Calculated density and mean nearest-neighbour distance of crystals that contain germanium

This table gives density and mean nearest-neighbour distance for 11 crystals that contain germanium. None of these values are measured. They come from PW91 calculations carried out in GPAW. The mean atomic mass is included for reference. It is fixed by the formula, not computed.

```
crystal       structure  density (g/cm³)  mean atomic mass (u)  mean nearest-neighbour distance (Å)
GeTe                R3m            5.942                 100.1                                 2.85
ZnCu2GeTe4        I-42m            5.771                  96.9                                 2.60
Ti2AlSi2Ge           C2            4.543                  41.9                                 2.59
Ti4AlSi4Ge3          C2            4.973                  45.7                                 2.59
Fe3Ge        Cu3Au type            8.225                  60.0                                 2.58
TaGe           P6_3/mmc            9.466                 126.8                                 2.56
SiGe3              P3m1            4.459                  61.5                                 2.45
SiGe              P-3m1            3.800                  50.4                                 2.42
Si2Ge              Imm2            3.317                  42.9                                 2.39
Si3Ge               R3m            3.068                  39.2                                 2.38
Si2GeC            P-4m2            3.794                  35.2                                 2.09
```

Crystals with a higher density mostly have a larger mean nearest-neighbour distance as well, though this is a tendency and not a strict rule. TaGe and ZnCu2GeTe4 go against this trend. TaGe has the higher density of the two (9.466 g/cm³ against 5.771 g/cm³), yet its mean nearest-neighbour distance (2.56 Å) is smaller than that of ZnCu2GeTe4 (2.60 Å). The mean nearest-neighbour distance ranges from 2.09 Å for Si2GeC to 2.85 Å for GeTe.